Density of states near the Fermi level, work function and mean nearest-neighbour distance for a set of films with (111) faces

Each row of the table below is one of 14 films with (111) faces. The columns give the density of states near the Fermi level, work function and mean nearest-neighbour distance, which we calculated with PBEsol in the unnamed plane-wave code.

| crystal | crystal structure | film | DOS within 0.2 eV of the Fermi level (states/eV per atom) | work function (eV) | mean nearest-neighbour distance (Å) |
|---|---|---|---|---|---|
| Ag(111) | – | 12 Å, Ag at the surface | 0.3 | 4.65 | 2.8666 |
| Ga2Au(111) | antifluorite | 10.5 Å | 0.4 | 4.32 | 2.6278 |
| HfRh3(111) | Cu3Au type | 9.0 Å | 1.0 | 4.72 | 2.6793 |
| RbKSbCl6(111) | – | 12 Å, K at the surface | 0.4 | 5.42 | 2.7046 |
| GaFe3(111) | Cu3Au type | 8.3 Å | 1.0 | 4.94 | 2.4787 |
| Ru(111) | fcc | 19.6 Å | 1.2 | 5.07 | 2.6284 |
| TaCo3(111) | Cu3Au type | 4.1 Å | 1.9 | 4.86 | 2.4191 |
| Mg2Sc6O(111) | Fm-3m | 20.8 Å | 1.1 | 3.86 | 2.4136 |
| Ti3Au(111) | Cu3Au type | 9.3 Å | 1.6 | 4.33 | 2.8050 |
| Ga3InAu2(111) | – | 14 Å, In at the surface | 0.4 | 3.90 | 2.6494 |
| Ti2Co3Pt3(111) | – | 8 Å, Pt at the surface | 0.9 | 5.40 | 2.4634 |
| Ir2Ru3(111) | – | 11 Å, Ir at the surface | 1.1 | 5.41 | 2.6457 |
| Ag2Mo9(111) | – | 10 Å, Ag at the surface | 0.9 | 4.20 | 2.6241 |
| Ti2Pt3Ir3(111) | – | 9 Å, Ir at the surface | 0.8 | 5.32 | 2.6158 |

We looked for a trend between the mean nearest-neighbour distance and the work function and did not find one in this table. The 3 crystals that contain gold had a mean work function of 4.18 eV. For the other crystals the mean was 4.90 eV. We compared Ga3InAu2(111) and Ir2Ru3(111), which had nearly the same mean nearest-neighbour distance: 2.6494 Å and 2.6457 Å. Their work function came out clearly different, at 3.90 eV and 5.41 eV. Looking down the work function column, we found the largest value for RbKSbCl6(111) (5.42 eV) and the smallest for Mg2Sc6O(111) (3.86 eV).